Using the unnamed code at the PBEsol level, we have calculated the substitution energy and change in volume per atom of 17 point defects in crystals that contain silicon. The results are collected in the table below.

```
crystal     crystal structure                                                             defect  substitution energy (eV)  change in volume (%)
SiO2                 P4_12_12                                         Pd-doped, cell of 24 atoms                     10.31                 2.019
MnSiN2                 Pna2_1                                         Sb-doped, cell of 32 atoms                      5.70                 3.208
WSi2                   I4/mmm                                         Ag-doped, cell of 27 atoms                      2.94                 1.686
SiS2                    I-42d                                         Bi-doped, cell of 48 atoms                      2.69                 2.893
MgCu2SiS4              Pmn2_1                                         Sb-doped, cell of 32 atoms                      2.58                 3.304
MgCu2SiSe4             Pmn2_1                                         Sb-doped, cell of 32 atoms                      1.93                 1.552
TiVSi4                   Amm2                                         Mn-doped, cell of 36 atoms                      1.71                -0.802
NiSi                     Pnma                                         Sb-doped, cell of 32 atoms                      1.63                 2.735
ZrSiC2                   P3m1                                          B-doped, cell of 48 atoms                      1.27                 0.969
SiSnSe2S2                  C2  Ga-doped, +3% biaxial strain in the (001) plane, cell of 30 atoms                      1.15                -0.342
RuSi                    P2_13                                         Re-doped, cell of 32 atoms                      0.90                 0.369
Si                       Ia-3                                         Zn-doped, cell of 64 atoms                      0.73                -0.129
Zn4SiSnO8                 I-4                                         Li-doped, cell of 28 atoms                      0.72                -0.525
FeSi                CsCl type                                         Co-doped, cell of 32 atoms                      0.42                 0.203
SiGe3                  Pmn2_1                                         Ga-doped, cell of 32 atoms                      0.11                 0.382
Si5Ge                   P-3m1                                          P-doped, cell of 48 atoms                      0.07                -0.640
Pt2Si3               P6_3/mmc                                         Ga-doped, cell of 40 atoms                     -0.46                 0.264
```

A larger change in volume per atom is, for the most part, accompanied by a higher substitution energy. Comparing Ga-doped SiGe3 with Mn-doped TiVSi4 illustrates a departure from the trend. With a change in volume per atom of 0.382 % against -0.802 %, Ga-doped SiGe3 might be expected to follow the pattern, yet its substitution energy of 0.11 eV is lower than the 1.71 eV found for Mn-doped TiVSi4. Across the table, the change in volume per atom spans from -0.802 % in Mn-doped TiVSi4 up to 3.304 % in Sb-doped MgCu2SiS4. Only neutral defects are considered, and their energies correspond to atoms being exchanged with the pure elements.